Films that contain sodium: calculated minimum direct gap, surface energy and electron affinity

The following table gives the minimum direct gap, surface energy and electron affinity for 9 films that contain sodium. These values come from PBEsol calculations carried out in VASP.

| crystal | crystal structure | film | minimum direct gap (eV) | surface energy (J/m²) | electron affinity (eV) |
|---|---|---|---|---|---|
| NaLaTe2(10-10) | R-3m | 4.0 Å | 0.6 | 0.552 | 3.89 |
| NaLiGa2Te4(100) | I-4 | 16.9 Å | 1.5 | 0.341 | 3.87 |
| NaSbO3(11-20) | R-3 | 8.0 Å | 1.9 | 1.139 | 4.98 |
| NaN3(100) | C2/m | 17.7 Å | 4.0 | 0.157 | 1.50 |
| NaLiCl2(110) | P4/mmm | 8.1 Å | 5.3 | 0.140 | 1.42 |
| Na3Cu2F5(110) | I4/mmm | 7.1 Å | 0.9 | 0.145 | 2.68 |
| NaNO2(100) | Imm2 | 8.9 Å | 2.4 | 0.194 | 3.25 |
| NaYS2(11-20) | R-3m | 9.8 Å | 1.8 | 0.933 | 2.92 |
| Na2Mg2SbAs(110) | Pmma | 9.0 Å | 0.9 | 0.563 | 3.17 |

- Values of the surface energy lie between 0.140 J/m², for NaLiCl2(110), and 1.139 J/m², for NaSbO3(11-20).
- Where the electron affinity is larger, the surface energy is usually higher too.
- The trend does not hold for NaLiGa2Te4(100) and NaYS2(11-20). Although the electron affinity of NaLiGa2Te4(100) is larger (3.87 eV compared with 2.92 eV), its surface energy is lower, at 0.341 J/m² against 0.933 J/m².